# Computed band gap and effective electron mass for crystals that contain oxygen

The table below lists the band gap and effective electron mass of 13 crystals that contain oxygen, calculated with PBEsol in VASP 6.6.1. The band gaps reported here were obtained with PBEsol, which usually underestimates them relative to measurement.

```
crystal            structure  band gap (eV)  electron mass (mₑ)
LuYO3       cubic perovskite          0.824                 0.6
NbZn2AsO7               C2/m          2.944                 0.5
MoTe2O9                P-3m1          0.321                 0.2
K2ZnCdO3                P2_1          0.977                 0.2
HfZnO3                  R-3c          3.463                 0.4
Ca2HfSnO6              Fm-3m          3.679                 0.4
GaInCu2O4               Imm2          0.503                 0.5
Cs3TaNb2O9              Cmmm          1.437                 0.4
Lu3AlO6                  R-3          4.228                 0.4
SrLa2TiO6                R32          2.226                 1.0
La2YScO6               P-3m1          1.566                 0.5
Zr2HfO6                 Immm          3.391                 0.8
Sc2Zn2CdO6               R3m          1.391                 0.3
```

For the crystals considered here, the effective electron mass and the band gap vary largely independently of each other. Averaged over the 3 crystals that contain hafnium, the band gap is 3.511 eV. For the others, the mean is 1.642 eV.